### Data for crystals of three elements: degree of spin polarisation near the Fermi level, net spin moment per atom and density of states near the Fermi level

For 7 crystals of three elements, the degree of spin polarisation near the Fermi level, net spin moment per atom and density of states near the Fermi level were calculated with PW91, using SIESTA. The values are given in the table below. All calculations were performed on structures previously relaxed with PBEsol. The mean atomic mass is included for reference. It is obtained from the formula, not from the calculations.

<table>
<tr><th>crystal</th><th>degree of spin polarisation (%)</th><th>net moment per atom (μB)</th><th>mean atomic mass (u)</th><th>DOS within 0.2 eV of the Fermi level (states/eV per atom)</th></tr>
<tr><td>NaMnH4 (Cmmm)</td><td>71</td><td>0.5</td><td>13.66</td><td>0.20</td></tr>
<tr><td>Co2RhRu (P4/mmm)</td><td>8</td><td>0.6</td><td>80.46</td><td>1.34</td></tr>
<tr><td>MnGaCo2 (Heusler)</td><td>69</td><td>1.0</td><td>60.63</td><td>0.57</td></tr>
<tr><td>Mn2CoNi (P4/mmm)</td><td>45</td><td>2.2</td><td>56.88</td><td>0.74</td></tr>
<tr><td>AlCoPt (P3m1)</td><td>34</td><td>0.3</td><td>93.67</td><td>0.88</td></tr>
<tr><td>YScFe4 (F-43m)</td><td>9</td><td>1.0</td><td>59.54</td><td>0.85</td></tr>
<tr><td>Fe2CoNi (Pmmm)</td><td>60</td><td>1.8</td><td>57.33</td><td>0.93</td></tr>
</table>

NaMnH4 is found to have the highest degree of spin polarisation near the Fermi level in the table (71 %), while Co2RhRu has the lowest (8 %). Crystals with a higher density of states near the Fermi level mostly have a lower degree of spin polarisation near the Fermi level. Fe2CoNi and YScFe4 run against this tendency. Although Fe2CoNi has the higher density of states near the Fermi level (0.93 states/eV per atom, compared with 0.85 states/eV per atom for YScFe4), its degree of spin polarisation near the Fermi level of 60 % is higher than the 9 % of YScFe4. The mean degree of spin polarisation near the Fermi level is 62 % among the 3 crystals that contain manganese and 28 % among those that do not.